# Calculated mean nearest-neighbour distance and density of crystals that contain barium

For 11 crystals that contain barium, the table gives the mean nearest-neighbour distance and density. The calculations used PET-OMat-S as implemented in UPET 0.3.1.

```
crystal             mean nearest-neighbour distance (Å)  density (g/cm³)
BaN2 (C2/c)                                        1.71              4.7
BaTiAl2O6 (P4/mmm)                                 2.00              5.2
Ba2SrTi3O9 (Cmm2)                                  2.08              5.5
BaSrTiPbO6 (Pmm2)                                  2.12              6.5
BaCoSO (Cmcm)                                      2.31              5.0
BaFe2P2 (I4/mmm)                                   2.43              5.7
Ba2CaReS6 (I4/m)                                   2.58              4.6
Ba2CuSe3 (P-6)                                     2.62              3.9
BaTaS3 (P6_3/mmc)                                  2.68              5.7
BaAg2SnSe4 (I222)                                  2.68              5.5
BaSi2 (P4_132)                                     2.78              4.1
```

Across the table, the mean nearest-neighbour distance does not predict the density in any clear way. BaSrTiPbO6 has the highest density, at 6.5 g/cm³, and Ba2CuSe3 the lowest, at 3.9 g/cm³. The 3 crystals that contain titanium have a mean density of 5.7 g/cm³. The others have a mean of 4.9 g/cm³. Calculations of this kind do not establish that all these crystals can be made. Some of them exist only on paper.